**Crystals that contain tungsten and their calculated density, mean nearest-neighbour distance and band gap**

The following values of density, mean nearest-neighbour distance and band gap were obtained from HISS+SOC calculations in the unnamed plane-wave code for 15 crystals that contain tungsten. Not all of the crystals considered here are necessarily accessible, since calculations of this kind do not decide that, and some exist only on paper.

```
crystal           density (g/cm³)  mean nearest-neighbour distance (Å)  band gap (eV)
V3W (P4/mmm)                 10.2                                 2.61           0.00
W4Si3Ge5 (Imm2)              11.6                                 2.61           0.00
RhIrW6 (Pm-3)                19.0                                 2.55           0.00
BaW2Se6 (C2/m)                6.4                                 2.53           1.25
HfTi2WSi4 (Pm)                8.1                                 2.47           0.00
BaW2S6 (C2/m)                 5.2                                 2.40           1.58
W3MoN4 (P-6m2)               14.7                                 2.16           0.00
Ba2ZnWO6 (Fm-3m)              7.8                                 2.12           5.30
Sr2ZnWO6 (I4/m)               7.0                                 2.05           5.38
Ca2ZnWO6 (I4/m)               6.1                                 2.01           5.43
BaW2O6 (C2/m)                 7.4                                 1.97           3.00
SrW2O6 (C2/m)                 7.4                                 1.95           3.08
TaWN2 (P3m1)                 13.4                                 1.95           0.00
AlWN2 (P3m1)                  9.1                                 1.88           0.00
WO3 (ReO3 type)               7.2                                 1.88           2.15
```

As a general tendency, the density is lower where the band gap is larger. An exception is found in Ba2ZnWO6 and BaW2Se6: although the band gap of Ba2ZnWO6 is larger (5.30 eV against 1.25 eV), its density is higher than that of BaW2Se6 (7.8 g/cm³ against 6.4 g/cm³).